# Substitution energy and change in volume per atom across a set of lead-doped crystals

The values in this table were calculated, not taken from elsewhere: substitution energy and change in volume per atom for 9 lead-doped crystals, from PBEsol runs in VASP.

| crystal | crystal structure | defect | substitution energy (eV) | change in volume (%) |
|---|---|---|---|---|
| In3Bi3S8 | R-3m | Pb-doped, cell of 28 atoms | -0.20 | 1.2 |
| Zr2HfN3 | P-3m1 | Pb-doped, cell of 24 atoms | 6.96 | 3.5 |
| Zr2Ag | I4/mmm | Pb-doped, cell of 27 atoms | 0.13 | 1.4 |
| Ti2WMoSi4 | Pmm2 | Pb-doped, cell of 32 atoms | 4.61 | 2.8 |
| NiBi | NiAs type | Pb-doped, cell of 32 atoms | 0.20 | -0.1 |
| InBP2 | R3m | Pb-doped, cell of 28 atoms | 1.45 | 0.0 |
| In4AsP3 | R3m | Pb-doped, cell of 32 atoms | 1.36 | 1.5 |
| InAg3 | Cu3Au type | Pb-doped, cell of 32 atoms | 0.72 | 1.3 |
| YScGaN3 | P3m1 | Pb-doped, cell of 24 atoms | 3.13 | 3.3 |

There was a general tendency for a larger change in volume per atom to go with a higher substitution energy. One exception was Pb-doped Zr2Ag: its change in volume per atom was larger than that of Pb-doped InBP2 (1.4 % against 0.0 %), yet its substitution energy was lower (0.13 eV against 1.45 eV). Of all the crystals in the table, Pb-doped Zr2HfN3 came out with the largest change in volume per atom, 3.5 %, while Pb-doped NiBi came out with the smallest change in volume per atom, -0.1 %. I split the table into the 4 crystals that contain indium and the remainder. The mean change in volume per atom was 1.0 % for the first group and 2.2 % for the second.